# A table of maximum atomic spin moment and density for crystals that contain cobalt

The table below collects the maximum atomic spin moment and density for 15 crystals that contain cobalt, computed with WC in Quantum ESPRESSO 7.5.

| crystal | max. spin moment of an atom (μB) | density (g/cm³) |
|---|---|---|
| MnCoRuSi (F-43m) | 2.9 | 8.54 |
| FeCoRuSi (F-43m) | 2.9 | 8.62 |
| FeCo (CsCl type) | 2.8 | 8.64 |
| FeCo3 (Cu3Au type) | 2.6 | 9.05 |
| CoPt (R-3m) | 1.9 | 16.05 |
| CoNiPdRu (Pmmm) | 1.8 | 10.83 |
| Co2CuAg (P-6m2) | 1.8 | 9.64 |
| CoNi2 (CdI2 type) | 1.8 | 9.36 |
| CoNiPtRu (Pmmm) | 1.6 | 13.76 |
| AlCoAgIr (F-43m) | 1.2 | 11.63 |
| ZrCo2Sn (Heusler) | 1.1 | 9.09 |
| Al3Co4Ge (Pmmm) | 0.4 | 7.10 |
| Co3Tc (Cu3Au type) | 0.4 | 10.39 |
| CoO (P4_2/mmc) | 0.4 | 6.74 |
| CoMoSi (half-Heusler) | 0.2 | 7.28 |

There is no obvious connection in this table between the maximum atomic spin moment of a crystal and its density. On average, the 3 crystals that contain iron come to a maximum atomic spin moment of 2.8 μB, while the remaining crystals average 1.3 μB.